All entries in the table come from PET-OMat-S calculations in UPET and give the formation energy, elastic constant C12 and Young's modulus of 10 crystals that contain antimony.

| crystal | structure | formation energy (eV/atom) | C12 (GPa) | Young's modulus (GPa) |
|---|---|---|---|---|
| Nb3Sb | Pm-3n | -0.256 | 111.9 | 141.85 |
| Ta2AgSb3 | P-4m2 | 0.072 | 108.5 | 149.49 |
| Ni2SbAs | P-6m2 | -0.243 | 89.2 | 100.96 |
| B3SbAsP | P3m1 | 0.099 | 52.5 | 243.30 |
| La2CuRuSb4 | P-4m2 | -0.627 | 41.9 | 53.56 |
| AlIn2SbP2 | I4mm | 0.000 | 40.8 | 71.26 |
| Ga6BSb4As3 | R3m | -0.079 | 29.8 | 83.40 |
| Al4GaInSb6 | P3m1 | -0.130 | 28.3 | 64.26 |
| Al2GaTlSb4 | P-4m2 | -0.060 | 17.1 | 57.46 |
| Na4HgSb2 | R-3m | -0.370 | 8.0 | 20.16 |

Across the table, a higher elastic constant C12 and a higher Young's modulus generally occur together. Compared with B3SbAsP, Nb3Sb has a higher elastic constant C12 (111.9 GPa versus 52.5 GPa) and yet a lower Young's modulus (141.85 GPa versus 243.30 GPa).